Point defects in crystals that contain silicon: change in volume per atom, density of states near the Fermi level and distance to the site's neighbours

Here we collect calculated values of the change in volume per atom, density of states near the Fermi level and distance to the site's neighbours for 10 point defects in crystals that contain silicon. Every value comes from PBEsol calculations run in the unnamed code.

<table>
<tr><th>crystal</th><th>crystal structure</th><th>defect</th><th>change in volume (%)</th><th>DOS within 0.4 eV of the Fermi level (states/eV per atom)</th><th>mean distance to neighbours (Å)</th></tr>
<tr><td>CeRu2Si2</td><td>I4/mmm</td><td>10% Ni</td><td>−0.960</td><td>1.4</td><td>2.42</td></tr>
<tr><td>Zr6Co4Si5Ge</td><td>Cm</td><td>8.33% V</td><td>−1.541</td><td>0.7</td><td>3.00</td></tr>
<tr><td>Mo5Si3</td><td>I4/mcm</td><td>Sb-doped, cell of 48 atoms</td><td>1.428</td><td>0.7</td><td>2.66</td></tr>
<tr><td>TiReSi</td><td>P-62m</td><td>V-doped, cell of 27 atoms</td><td>−0.087</td><td>0.4</td><td>2.44</td></tr>
<tr><td>ZrTiSi4</td><td>Amm2</td><td>Sb-doped, cell of 30 atoms</td><td>2.247</td><td>0.3</td><td>2.83</td></tr>
<tr><td>BaSi2</td><td>CdI2 type</td><td>16.7% Na</td><td>−0.722</td><td>0.3</td><td>3.21</td></tr>
<tr><td>NiPdSiGe</td><td>Pm</td><td>Pb-doped, cell of 32 atoms</td><td>2.449</td><td>0.3</td><td>2.74</td></tr>
<tr><td>WSiGe</td><td>I4mm</td><td>20% In</td><td>4.096</td><td>0.3</td><td>2.76</td></tr>
<tr><td>Ni2Pt2Si3Ge</td><td>Pm</td><td>12.5% Pd</td><td>−0.188</td><td>0.3</td><td>2.63</td></tr>
<tr><td>Si2Ge7Sn</td><td>R3m</td><td>25% Ga</td><td>0.550</td><td>0.1</td><td>2.46</td></tr>
</table>

Knowing the density of states near the Fermi level of a crystal here tells us little about its distance to the site's neighbours. The distance to the site's neighbours ranges from 2.42 Å for CeRu2Si2 with 10% Ni up to 3.21 Å for BaSi2 with 16.7% Na.